### Crystals that contain zinc and their minimum optical phonon frequency, band gap, birefringence and refractive index

The numbers below are calculated, not measured. They give minimum optical phonon frequency, band gap, birefringence and refractive index for 9 crystals that contain zinc, from PBE runs in the unnamed code.

```
crystal	structure	min. optical phonon at Γ (cm⁻¹)	band gap (eV)	birefringence, extraordinary less ordinary index	long-wavelength refractive index
KZnF3	cubic perovskite	114.09	3.7	0.000	1.54
RbZnF3	cubic perovskite	111.39	3.7	0.000	1.58
ZnF2	fluorite	162.15	3.3	0.000	1.69
LiZnPS4	I-4	81.59	2.7	0.035	2.19
Ba3Nb2ZnO9	P-3m1	86.01	2.9	-0.030	2.26
Mg3ZnSe4	P-43m	74.67	2.1	0.000	2.29
Ba2ZnMoO6	Fm-3m	98.50	2.3	0.000	2.31
ZnS	R3m	48.20	2.0	0.010	2.43
ZnS	P3m1	33.11	2.0	0.006	2.44
```

There is a rough trend. A larger band gap mostly comes with a higher minimum optical phonon frequency. The trend breaks for RbZnF3 and ZnF2. Their band gaps are 3.7 eV and 3.3 eV, their minimum optical phonon frequencies 111.39 cm⁻¹ and 162.15 cm⁻¹. So RbZnF3 has the larger band gap but a lower minimum optical phonon frequency. The mean minimum optical phonon frequency is 129.21 cm⁻¹ for the 3 crystals that contain fluorine. For all others it is 70.35 cm⁻¹. Keep in mind that PBE tends to give smaller band gaps than measurements do.